### Computed mean nearest-neighbour distance and surface energy, films with (001) faces that contain indium

This table holds the mean nearest-neighbour distance and surface energy of 10 films with (001) faces that contain indium, calculated with PET-OMat-S in UPET.

```
crystal           crystal structure    film  mean nearest-neighbour distance (Å)  surface energy (J/m²)
ScInO3(001)                    C2/m  13.3 Å                               2.0998                  0.710
In2B(001)                      Pnnm   7.6 Å                               2.2973                  0.574
InN(001)                  rock salt  13.9 Å                               2.3359                  0.667
In2Ni3Sb2(001)                 C2/m   9.9 Å                               2.5438                  0.592
Ta4InTe4Se4(001)              F-43m  11.2 Å                               2.6309                  0.182
In2Ni3Bi2(001)                 C2/m  15.4 Å                               2.6325                  0.681
Na2InCuP2(001)                P-4m2  14.2 Å                               2.7376                  0.221
InTe(001)                 rock salt   9.4 Å                               3.0953                  0.159
InI(001)                       Cmcm   9.3 Å                               3.2302                  0.097
In(001)                         bcc  13.3 Å                               3.2843                  0.399
```

I get the highest surface energy for ScInO3(001), at 0.710 J/m², and the lowest surface energy for InI(001), at 0.097 J/m². On the whole, the mean nearest-neighbour distance is smaller where the surface energy is higher. One pair that does not fit is In2Ni3Bi2(001) (surface energy 0.681 J/m², mean nearest-neighbour distance 2.6325 Å) and In2B(001) (surface energy 0.574 J/m², mean nearest-neighbour distance 2.2973 Å). The surface energy of In2Ni3Bi2(001) is higher, and still its mean nearest-neighbour distance is larger.